## Lattice parameter c, band gap, volume per atom and density computed for crystals of space group I4/mcm that contain thallium

Calculated quantities: lattice parameter c, band gap, volume per atom and density. Set: 8 crystals of space group I4/mcm that contain thallium. Method: r2SCAN. Program: unnamed code.

```
crystal	c (Å)	band gap (eV)	volume per atom (Å³)	density (g/cm³)
InTlS2	6.6992	1.24	26.14	6.087
GaTlSe2	6.4558	0.85	26.70	6.719
InTlSe2	6.9024	1.04	28.85	6.866
InTlTe2	7.2787	0.92	34.10	6.994
TlS	6.9005	0.83	26.76	7.337
TlSe	7.0827	0.38	29.38	8.009
Th2Tl	6.1821	0.00	31.24	11.845
Tl2Pt	5.6192	0.00	22.58	14.803
```

On the whole, density decreases as band gap increases. Entries with a larger band gap mostly show a lower density. InTlSe2 and GaTlSe2 deviate from this tendency. InTlSe2 has the larger band gap of the two (1.04 eV against 0.85 eV), yet its density is higher than that of GaTlSe2 (6.866 g/cm³ against 6.719 g/cm³). For InTlS2 1.24 eV, InTlSe2 1.04 eV, InTlTe2 0.92 eV, which differ only in one element taken from successive periods of the same group, each step down the group lowers the band gap.